For 11 crystals that contain germanium, we calculated the effective hole mass, effective electron mass and minimum direct gap with mBJ, using VASP 6.6.1. The results are collected in the table below. All structures were taken from an earlier relaxation with PBE. The mean atomic mass in the table is not a calculated quantity. It follows directly from the chemical formula.

```
crystal     structure  hole mass (mₑ)  electron mass (mₑ)  mean atomic mass (u)  minimum direct gap (eV)
GeSn3O8          Pmmm           2.120                0.24                    46                      2.0
SiGeSn2O8        Pmmm           2.119                0.28                    39                      2.5
TiGeO3           Amm2           0.877                1.61                    34                      2.5
HfSi2GeO8       I-4m2           2.672                0.46                    36                      2.8
ZrTiGe2O6        Amm2           0.942                2.04                    38                      2.9
SiGe2SnO8        Pmmm           1.752                0.30                    35                      3.1
Zn2SiGeN4          Pc           0.901                0.30                    36                      3.5
Si4GeC5           R3m           0.587                0.40                    25                      4.3
Mg2GeSnO6          R3           2.295                0.41                    34                      4.8
Si4GeSnO12         C2           4.275                0.61                    28                      5.8
Si3GeO8            C2           3.284                0.87                    24                      7.2
```

Si3GeO8 has the largest minimum direct gap in the table, at 7.2 eV, and GeSn3O8 has the smallest minimum direct gap, at 2.0 eV. On the whole, the minimum direct gap falls as the mean atomic mass rises. Zn2SiGeN4 and TiGeO3 run against this pattern. Zn2SiGeN4 has the higher mean atomic mass (36 u vs. 34 u), and still its minimum direct gap, 3.5 eV, is larger than the 2.5 eV found for TiGeO3.